## Crystals of two elements, calculated density and Young's modulus

The density and Young's modulus of 7 crystals of two elements were calculated with PET-MAD-S 1.6 in UPET 0.3.1 and are listed below.

| crystal | structure | density (g/cm³) | Young's modulus (GPa) |
|---|---|---|---|
| NaIn3 | Cu3Au type | 6.07 | 37 |
| BaIn3 | Cu3Au type | 6.43 | 48 |
| Ca2Sb | I4/mmm | 3.57 | 69 |
| MgPd | CsCl type | 6.92 | 83 |
| AuPt3 | Cu3Au type | 20.50 | 119 |
| NbW5 | Cmmm | 17.21 | 276 |
| HfC | rock salt | 12.65 | 418 |

The Young's modulus is highest for HfC (418 GPa) and lowest for NaIn3 (37 GPa). In most cases, the crystal with the higher density also has the higher Young's modulus. Counterexample: AuPt3 and HfC. Density: 20.50 g/cm³ and 12.65 g/cm³. Young's modulus: 119 GPa and 418 GPa. So AuPt3 has the higher density and yet the lower Young's modulus.